Calculations with HSEsol in VASP provided the minimum direct gap and ionisation energy of the 11 films that contain oxygen in the table. The structures used in these calculations had previously been relaxed with HSE06.

```
crystal           crystal structure    film  minimum direct gap (eV)  ionisation energy (eV)
ZnMoO4(001)                    P2/c   7.3 Å                     3.99                    8.64
SnO2(101)                    rutile  10.7 Å                     2.23                    8.36
GaSiO3(10-10)                 P-31m   8.1 Å                     4.50                    8.24
SiO2(101)                    rutile   9.0 Å                     6.08                    8.22
Ga2O3(010)                     Pbcn  10.0 Å                     2.64                    7.79
TaNO(100)                    P2_1/c   9.8 Å                     2.66                    7.66
NbAlO4(010)                P2_12_12   7.4 Å                     3.85                    7.55
Mg2ZnCdO4(11-20)               P3m1   6.7 Å                     2.98                    6.49
CaAl2O4(010)                 P2_1/m   5.7 Å                     5.23                    6.43
ZnAlNO(100)                  Pca2_1   5.5 Å                     3.30                    6.14
KTlO(010)                      C2/m   3.6 Å                     2.53                    4.67
```

- Within this table, the minimum direct gap cannot be inferred from the ionisation energy. The two show no clear trend.
- Although the ionisation energy of SnO2(101) (8.36 eV) is close to that of GaSiO3(10-10) (8.24 eV), their minimum direct gap differs markedly: 2.23 eV against 4.50 eV.
- Of the crystals in the table, SiO2(101) has the largest minimum direct gap (6.08 eV) and SnO2(101) the smallest minimum direct gap (2.23 eV).